Using VASP with rev-vdW-DF2, the volume per atom and density were calculated for 9 crystals of four elements, and the results are gathered in the table.

```
crystal             volume per atom (Å³)  density (g/cm³)
ZrSi4Ge4C (R3m)                    19.70             4.27
GaInTeSe (R3m)                     30.26             5.37
TiZnPbO4 (I4mm)                    13.45             6.78
TiMoSeS3 (P3m1)                    19.02             4.64
WMoSn2Se8 (Imm2)                   23.04             6.90
Zn2Cd3Sn3O8 (P4mm)                 16.41             6.02
ScGaGe2S5 (P3m1)                   19.91             3.89
ZnGe2SnO5 (P3m1)                   14.95             5.05
SiPbSbP (R3m)                      32.05             5.03
```

At one end of the range sits WMoSn2Se8, with a density of 6.90 g/cm³. At the other end is ScGaGe2S5, with 3.89 g/cm³. We find no consistent pattern linking the density to the volume per atom in this table. Mean atomic mass divided by volume per atom gives the density. When these are expressed in u and Å³, the conversion to g/cm³ is a multiplication by 1.6605. Taken as a group, the 3 crystals that contain germanium show a mean density of 4.40 g/cm³. For the remaining crystals the mean is 5.79 g/cm³.